This table gives the density of states near the Fermi level and net spin moment per atom of 11 crystals that contain iron. The values are results of calculations with WC in SIESTA 5.4.2. The geometries were not relaxed with the same method. They had been relaxed with PBE in advance. The mean atomic mass depends only on the formula. It is therefore not an outcome of the calculations.

```
crystal     structure  DOS within 0.2 eV of the Fermi level (states/eV per atom)  net moment per atom (μB)  mean atomic mass (u)
MnFe3            Cmmm                                                      0.984                       1.9                    56
Fe4Ni2Cu         R-3m                                                      1.040                       1.8                    58
Fe2TeSe         P-6m2                                                      0.997                       1.3                    80
FeNi3      Cu3Au type                                                      0.725                       1.2                    58
HfFe2PbO6         R32                                                      0.556                       0.7                    59
MnFe3B4            Pm                                                      0.614                       0.7                    33
LaFeO3           R-3c                                                      0.524                       0.7                    49
CaHfFe2O6         R32                                                      0.527                       0.6                    43
Fe3CoB4            Pm                                                      0.684                       0.4                    34
Fe2O3            R-3c                                                      0.883                       0.4                    32
FeNiB2           Amm2                                                      0.387                       0.3                    34
```

The net spin moment per atom and the mean atomic mass tend to rise together. Where the net spin moment per atom is larger, the mean atomic mass is mostly higher too. Not every pair follows this. MnFe3 has a net spin moment per atom of 1.9 μB, and HfFe2PbO6 one of 0.7 μB. The mean atomic mass of MnFe3 is lower, however, at 56 u compared with 59 u. MnFe3B4 is a further exception. Its net spin moment per atom is larger than that of CaHfFe2O6, 0.7 μB against 0.6 μB. Yet its mean atomic mass is lower, 33 u against 43 u.